GPAW 26.7.0 calculations with PBE give the surface energy and work function listed here for 9 films with (010) faces.

```
crystal       crystal structure    film  surface energy (J/m²)  work function (eV)
TaVP2(010)                 Imm2   8.2 Å                  2.670                 4.8
NbMo(010)                  Cmmm   9.2 Å                  2.447                 4.5
TaNbAsP(010)               Imm2   6.8 Å                  2.386                 4.7
TiVSi4(010)                Amm2   8.7 Å                  1.725                 4.4
CoCuSi2(010)             Pmn2_1  10.4 Å                  1.681                 4.7
CoCuAg(010)              P2_1/m   4.0 Å                  1.589                 4.2
CaZrSi2(010)               Amm2  10.2 Å                  1.486                 3.6
Zr2HfN3(010)               Pmmn   4.6 Å                  1.457                 2.7
CoSbS(010)               Pmn2_1   9.7 Å                  1.252                 4.3
```

- Where the work function is larger, the surface energy is usually higher too.
- Compare CoSbS(010) and CaZrSi2(010): the work function is larger for CoSbS(010) (4.3 eV, against 3.6 eV), but the surface energy is lower (1.252 J/m², against 1.486 J/m²).
- TaVP2(010) has the highest surface energy in the table, 2.670 J/m², and CoSbS(010) the lowest, 1.252 J/m².